## Work function, mean nearest-neighbour distance and surface energy of films that contain tin from calculation

We calculated the work function, mean nearest-neighbour distance and surface energy of 13 films that contain tin using PBEsol as implemented in the unnamed code, and the results are collected in the following table.

```
crystal        crystal structure    film  work function (eV)  mean nearest-neighbour distance (Å)  surface energy (J/m²)
ScVSn2(100)               Pmn2_1   4.2 Å                4.32                               2.8379                   1.05
FeSn(10-10)               P6/mmm  16.5 Å                4.36                               2.5820                   1.35
Ni3Sn(100)                  Pmmn   4.2 Å                4.75                               2.4845                   1.63
TiSnSe(11-20)               P3m1   6.7 Å                4.32                               2.5587                   0.82
AuSn4(010)                  Ccce  11.7 Å                4.08                               2.8317                   0.47
Cu2Sn3(0001)            P6_3/mmc  18.8 Å                4.27                               2.6198                   0.71
InAuSn(11-20)               R-3m   7.0 Å                4.33                               2.8057                   0.64
AgSnBi(10-11)               R-3m  11.5 Å                4.29                               2.8483                   0.49
Cu3Sn(0001)             P6_3/mmc   4.3 Å                4.49                               2.5777                   1.14
IrSn2(111)              fluorite   7.3 Å                4.44                               2.7204                   0.82
Ni3Sn2(100)                 Pnma  14.1 Å                4.55                               2.5080                   1.61
InAgSn(010)                 Amm2   5.2 Å                4.14                               2.9154                   0.65
GeSn(100)                   C2/m   5.4 Å                4.17                               2.7693                   0.45
```

In general, a larger work function goes along with a higher surface energy in this set. This trend does not hold for every pair, however. Of InAuSn(11-20) and Cu2Sn3(0001), InAuSn(11-20) has the larger work function (4.33 eV against 4.27 eV), yet its surface energy (0.64 J/m²) is lower than that of Cu2Sn3(0001) (0.71 J/m²).

Another case of this kind is AgSnBi(10-11), whose work function of 4.29 eV exceeds the 4.14 eV of InAgSn(010), yet whose surface energy of 0.49 J/m² is lower than the corresponding 0.65 J/m². The surface energy is highest for Ni3Sn(100) (1.63 J/m²) and lowest for GeSn(100) (0.45 J/m²).